Crystals of four elements: volume per atom and band gap

I calculated the volume per atom and band gap of 7 crystals of four elements with r2SCAN in VASP 6.6.1, and the table below lists the results.

| crystal | volume per atom (Å³) | band gap (eV) |
|---|---|---|
| Ca2TaBiO6 (Fm-3m) | 15.112 | 2.301 |
| TaVW2O8 (Cmm2) | 10.990 | 0.000 |
| TaNbW2C3 (R3m) | 11.800 | 0.000 |
| HfTiCN (P4mm) | 11.037 | 0.000 |
| Hf3Co3Si2Ge (P-6) | 14.376 | 0.000 |
| TaWCN (P-6) | 11.351 | 0.000 |
| KLiMgTe2 (I-4m2) | 31.030 | 2.845 |

The volume per atom ranges from 10.990 Å³ for TaVW2O8 to 31.030 Å³ for KLiMgTe2. As a rule, a larger volume per atom goes with a larger band gap in this table. The 3 crystals that contain tungsten have a mean volume per atom of 11.380 Å³, the others one of 17.889 Å³.